Here we look at 9 films with (001) faces that contain nickel. For each one, the table gives the net spin moment per atom, work function, surface energy and density of states near the Fermi level, calculated with PBEsol using GPAW.

| crystal | crystal structure | film | net moment per atom (μB) | work function (eV) | surface energy (J/m²) | DOS within 0.2 eV of the Fermi level (states/eV per atom) |
|---|---|---|---|---|---|---|
| Ni(001) | fcc | 8.7 Å | 0.674 | 5.1 | 2.7 | 1.667 |
| Co3Ni2(001) | C2/m | 7.7 Å | 1.303 | 4.6 | 3.0 | 1.311 |
| Ni3Pd2(001) | Immm | 19.9 Å | 0.562 | 4.7 | 1.9 | 1.658 |
| AlNiRu(001) | Cmcm | 3.8 Å | 0.325 | 4.7 | 2.3 | 1.161 |
| CoNi4(001) | C2/m | 15.7 Å | 0.868 | 4.7 | 2.8 | 1.423 |
| Ni3Pt2(001) | C2/m | 12.4 Å | 0.570 | 4.9 | 2.5 | 1.520 |
| Fe2Ni(001) | Cmcm | 3.4 Å | 2.185 | 4.5 | 2.6 | 1.134 |
| Ni4Pd(001) | C2/m | 5.3 Å | 0.658 | 4.7 | 2.8 | 1.843 |
| CoNi(001) | Pmmn | 4.3 Å | 1.323 | 4.3 | 3.5 | 1.592 |

The net spin moment per atom runs from 0.325 μB for AlNiRu(001) up to 2.185 μB for Fe2Ni(001). As a general tendency, the surface energy is higher where the net spin moment per atom is larger. The trend is not followed by Fe2Ni(001) and CoNi4(001). The net spin moment per atom of Fe2Ni(001) is larger (2.185 μB, against 0.868 μB for CoNi4(001)), while the surface energy of Fe2Ni(001), at 2.6 J/m², is lower than the 2.8 J/m² of CoNi4(001).